For this exercise we took 12 crystals of space group Imma that contain oxygen and calculated their maximum atomic spin moment, formation energy and lattice parameter a with PBE+U, using VASP. The results are in the table.

```json
[
  {"crystal": "MgMnAlO4", "max. spin moment of an atom (μB)": 3.8, "formation energy (eV/atom)": -2.840, "a (Å)": 5.737},
  {"crystal": "LiNiSnO4", "max. spin moment of an atom (μB)": 1.3, "formation energy (eV/atom)": -1.765, "a (Å)": 5.817},
  {"crystal": "Li2CrNiO4", "max. spin moment of an atom (μB)": 2.6, "formation energy (eV/atom)": -1.975, "a (Å)": 5.853},
  {"crystal": "LiV2O4", "max. spin moment of an atom (μB)": 1.5, "formation energy (eV/atom)": -2.496, "a (Å)": 5.862},
  {"crystal": "LiTiCrO4", "max. spin moment of an atom (μB)": 2.9, "formation energy (eV/atom)": -2.892, "a (Å)": 5.959},
  {"crystal": "LiCoSbO4", "max. spin moment of an atom (μB)": 2.7, "formation energy (eV/atom)": -1.904, "a (Å)": 6.027},
  {"crystal": "NaScMnO4", "max. spin moment of an atom (μB)": 3.2, "formation energy (eV/atom)": -2.620, "a (Å)": 6.038},
  {"crystal": "Mn3FeGe2O8", "max. spin moment of an atom (μB)": 4.6, "formation energy (eV/atom)": -2.030, "a (Å)": 6.066},
  {"crystal": "VGaAgO4", "max. spin moment of an atom (μB)": 1.1, "formation energy (eV/atom)": -1.821, "a (Å)": 6.158},
  {"crystal": "Y2MnAsO7", "max. spin moment of an atom (μB)": 3.9, "formation energy (eV/atom)": -2.896, "a (Å)": 6.969},
  {"crystal": "Y2NiBiO7", "max. spin moment of an atom (μB)": 1.5, "formation energy (eV/atom)": -2.474, "a (Å)": 7.283},
  {"crystal": "Gd2CrSbO7", "max. spin moment of an atom (μB)": 6.8, "formation energy (eV/atom)": -2.996, "a (Å)": 7.330}
]
```

The maximum atomic spin moment and the formation energy tended to move in opposite directions. Crystals whose maximum atomic spin moment was larger mostly had a formation energy that was lower. The trend breaks for Mn3FeGe2O8 and LiTiCrO4. Although the maximum atomic spin moment of Mn3FeGe2O8 is larger (4.6 μB, compared with 2.9 μB for LiTiCrO4), the formation energy of Mn3FeGe2O8 is higher (-2.030 eV/atom, compared with -2.892 eV/atom). Likewise, LiCoSbO4 had a larger maximum atomic spin moment than LiV2O4 (2.7 μB versus 1.5 μB). Its formation energy, however, was higher: we obtained -1.904 eV/atom for LiCoSbO4 and -2.496 eV/atom for LiV2O4.